**Calculated density, band gap, mean nearest-neighbour distance and density of states near the Fermi level for crystals of space group R3**

For 8 crystals of space group R3, the density, band gap, mean nearest-neighbour distance and density of states near the Fermi level were calculated with PBE. The calculations were done in Quantum ESPRESSO 7.5. The table shows the results.

| crystal | density (g/cm³) | band gap (eV) | mean nearest-neighbour distance (Å) | DOS within 0.2 eV of the Fermi level (states/eV per atom) |
|---|---|---|---|---|
| Sc2TaNbSe6 | 6.17 | 0.00 | 2.65 | 0.508 |
| Ga4Ni3Pt | 10.02 | 0.00 | 2.45 | 0.326 |
| Ni4Si3Ge | 6.79 | 0.00 | 2.38 | 0.360 |
| ScTiBi2O6 | 7.60 | 0.00 | 2.08 | 0.236 |
| Ti2RuBiO6 | 7.10 | 0.00 | 2.03 | 0.358 |
| MnFeSb2O6 | 5.71 | 0.00 | 1.97 | 0.395 |
| Al2RuBiO6 | 7.05 | 0.00 | 1.95 | 0.448 |
| CoCuGe2O6 | 5.93 | 0.00 | 1.92 | 0.602 |

Crystals with a higher density of states near the Fermi level tend to have a lower density. This is a general trend and not a strict rule. Comparing Sc2TaNbSe6 and MnFeSb2O6 shows an exception. The density of states near the Fermi level is higher for Sc2TaNbSe6 (0.508 states/eV per atom) than for MnFeSb2O6 (0.395 states/eV per atom). The density, however, is higher for Sc2TaNbSe6 (6.17 g/cm³) than for MnFeSb2O6 (5.71 g/cm³). Ga4Ni3Pt has a density of 10.02 g/cm³. This is the highest density in the table. MnFeSb2O6 has the lowest density, at 5.71 g/cm³.